For 12 crystals that contain phosphorus I computed the elastic constant C33, shear modulus, density and elastic constant C44 with PBE in the unnamed plane-wave code. The table gives the results.

| crystal | structure | C33 (GPa) | shear modulus (GPa) | density (g/cm³) | C44 (GPa) |
|---|---|---|---|---|---|
| LiMgP | P-62m | 148.66 | 43 | 2.2 | 33.54 |
| AlBP2 | P3m1 | 290.47 | 71 | 2.6 | 56.45 |
| InPS4 | I-4 | 28.26 | 11 | 2.9 | 15.28 |
| GaBP2 | R3m | 266.40 | 78 | 3.7 | 71.86 |
| Sn3P4 | P6_3/m | 77.20 | 14 | 3.8 | 13.35 |
| NbPO5 | P4/nmm | 60.18 | 49 | 3.8 | 34.04 |
| Sr2SnSbP2 | P4mm | 106.29 | 22 | 4.5 | 14.58 |
| AlIn3As2P2 | R3m | 113.89 | 31 | 4.6 | 27.12 |
| Hf2Si2PCl | P4mm | 176.90 | 77 | 7.7 | 80.37 |
| Hf2Si2PI | P4mm | 37.85 | 45 | 7.9 | 33.90 |
| Hf2Si2PBr | P4mm | 62.77 | 56 | 8.0 | 76.86 |
| HfTiSbP | P6_3mc | 193.50 | 70 | 8.1 | 111.35 |

The elastic constant C44 ranges from 13.35 GPa for Sn3P4 to 111.35 GPa for HfTiSbP. Crystals with a higher elastic constant C44 mostly have a higher shear modulus as well. Compared with GaBP2, HfTiSbP has a higher elastic constant C44 (111.35 GPa against 71.86 GPa) and still a shear modulus that is lower (70 GPa against 78 GPa). Hf2Si2PBr and AlBP2 are a further exception: Hf2Si2PBr has the higher elastic constant C44 (76.86 GPa against 56.45 GPa), yet its shear modulus is lower than that of AlBP2 (56 GPa against 71 GPa). The 4 crystals that contain hafnium have a mean elastic constant C44 of 75.62 GPa, the others one of 33.28 GPa.